Worked example: transverse speed of sound, formation energy and lattice thermal conductivity at 300 K of crystals that contain lutetium

We look at 11 crystals that contain lutetium. The table gives their transverse speed of sound, formation energy and lattice thermal conductivity at 300 K. The values were calculated in VASP with PBEsol.

```
crystal,structure,transverse speed of sound (km/s),formation energy (eV/atom),lattice thermal conductivity at 300 K (W/(m K))
LuScIn2N4,P2/m,3.498,-0.911,9.41
LuPdSb,half-Heusler,2.230,-1.077,8.77
Lu2InN3,P-3m1,3.192,-1.250,14.30
LuScInN3,I4mm,3.862,-1.259,11.25
RbLuTe2,R-3m,1.752,-1.303,2.16
LuCuS2,P3m1,2.409,-1.389,6.98
RbLuSe2,R-3m,2.053,-1.684,2.92
LuSc3N4,P-43m,2.878,-1.693,33.95
RbLuS2,R-3m,2.412,-1.854,4.61
LuBO3,R-3c,3.093,-3.141,7.82
LaLuO3,P-6m2,2.534,-3.316,11.19
```

- Crystals with a higher transverse speed of sound mostly have a higher lattice thermal conductivity at 300 K as well.
- LuScIn2N4 has a higher transverse speed of sound than LuSc3N4 (3.498 km/s against 2.878 km/s). Yet its lattice thermal conductivity at 300 K is lower: 9.41 W/(m K) against 33.95 W/(m K).
- The series RbLuS2 4.61 W/(m K), RbLuSe2 2.92 W/(m K), RbLuTe2 2.16 W/(m K) changes one element down a group. The lattice thermal conductivity at 300 K decreases at each step.